This data set lists the mean nearest-neighbour distance, density and density of states near the Fermi level of 12 crystals that contain nitrogen, all calculated with r2SCAN+rVV10+SOC in the unnamed code.

```
crystal  structure  mean nearest-neighbour distance (Å)  density (g/cm³)  DOS within 0.2 eV of the Fermi level (states/eV per atom)
AlWN2         P3m1                               1.8909             9.01                                                        0.6
TaWN2         P3m1                               1.9617            13.27                                                        0.7
WMoN2         P3m1                               1.9793            11.00                                                        0.6
TiTaN       P4/nmm                               2.0967            10.70                                                        0.4
Ti4CN3      I4/mmm                               2.1037             5.32                                                        0.3
Ti3C2N      I4/mmm                               2.1340             5.10                                                        0.2
ZrTaN       P4/nmm                               2.1460            11.04                                                        0.4
TaMoN       P4/nmm                               2.1617            12.81                                                        0.5
Hf4CN3      I4/mmm                               2.2527            13.60                                                        0.2
Hf3C2N      I4/mmm                               2.2840            13.13                                                        0.2
Zr4CN3      I4/mmm                               2.2891             7.10                                                        0.3
Zr3C2N      I4/mmm                               2.3206             6.81                                                        0.2
```

The mean nearest-neighbour distance ranges from 1.8909 Å for AlWN2 to 2.3206 Å for Zr3C2N. Crystals with a larger mean nearest-neighbour distance mostly have a lower density of states near the Fermi level, though not in every case.

TaMoN and Ti4CN3 go against this tendency. The mean nearest-neighbour distance of TaMoN (2.1617 Å) is larger than that of Ti4CN3 (2.1037 Å), yet its density of states near the Fermi level (0.5 states/eV per atom) is higher than the density of states near the Fermi level of Ti4CN3 (0.3 states/eV per atom). Likewise, Zr4CN3 has a larger mean nearest-neighbour distance than Ti3C2N (2.2891 Å and 2.1340 Å), yet the density of states near the Fermi level of Zr4CN3 (0.3 states/eV per atom) is higher than the density of states near the Fermi level of Ti3C2N (0.2 states/eV per atom). Along Ti3C2N 2.1340 Å, Zr3C2N 2.3206 Å, Hf3C2N 2.2840 Å, where one element is exchanged for the one below it in the same group, the mean nearest-neighbour distance changes direction along the way.